The volume per atom, bulk modulus and Young's modulus reported here for 20 crystals that contain lutetium are calculated values. I obtained them with PET-OMAD-S, as implemented in UPET, and list them in the table.

\begin{tabular}{lrrrr}
\hline
crystal & structure & volume per atom (Å³) & bulk modulus (GPa) & Young's modulus (GPa) \\
\hline
Lu2Mg3Sc & P-3m1 & 24.026 & 47 & 60 \\
Lu4SeS3 & Pm-3m & 19.717 & 57 & 47 \\
Lu2In3Sn3 & Pmm2 & 24.032 & 62 & 46 \\
Lu2Al3In3 & Pmm2 & 20.722 & 69 & 86 \\
LuPtBi & P-43m & 24.881 & 87 & 76 \\
LuAg2 & I4/mmm & 19.721 & 89 & 92 \\
Lu2Au2GeSn & P3m1 & 20.840 & 91 & 100 \\
LuSc3Au4Sn4 & P-43m & 22.434 & 93 & 109 \\
Lu2Pt2BiSb & R3m & 23.170 & 100 & 126 \\
LuPd & CsCl type & 19.570 & 101 & 93 \\
LuPtSb & half-Heusler & 22.464 & 102 & 126 \\
LuInN2 & P4/mmm & 12.711 & 133 & 277 \\
Lu2Ru2SiGe & Pmn2\_1 & 17.098 & 134 & 155 \\
LuTaO4 & C2/c & 11.801 & 138 & 166 \\
LuPtSi & Pnma & 17.461 & 140 & 145 \\
LuMgAgB6 & Amm2 & 10.092 & 159 & 159 \\
LuY2B6 & R-3m & 11.480 & 166 & 337 \\
Lu2Sc3N5 & Immm & 11.769 & 193 & 369 \\
LuScInN3 & Imm2 & 12.167 & 195 & 296 \\
LuCo3B2 & P6/mmm & 10.234 & 218 & 297 \\
\hline
\end{tabular}

Of the crystals in the table, LuCo3B2 has the highest bulk modulus, 218 GPa, and Lu2Mg3Sc has the lowest, 47 GPa. As a rule, though not without exception, a crystal with a higher Young's modulus also has a higher bulk modulus here. This does not hold for LuInN2 and LuPtSi. Although LuInN2 has the higher Young's modulus (277 GPa against 145 GPa), its bulk modulus (133 GPa) is lower than that of LuPtSi (140 GPa). I also find the opposite behaviour for Lu2Mg3Sc and Lu2In3Sn3, where the higher Young's modulus belongs to Lu2Mg3Sc (60 GPa, compared with 46 GPa for Lu2In3Sn3) but the bulk modulus of Lu2Mg3Sc, 47 GPa, is lower than the 62 GPa obtained for Lu2In3Sn3. Of the crystals in the table, 3 contain boron. Their bulk modulus averages 181 GPa, against 108 GPa for all others.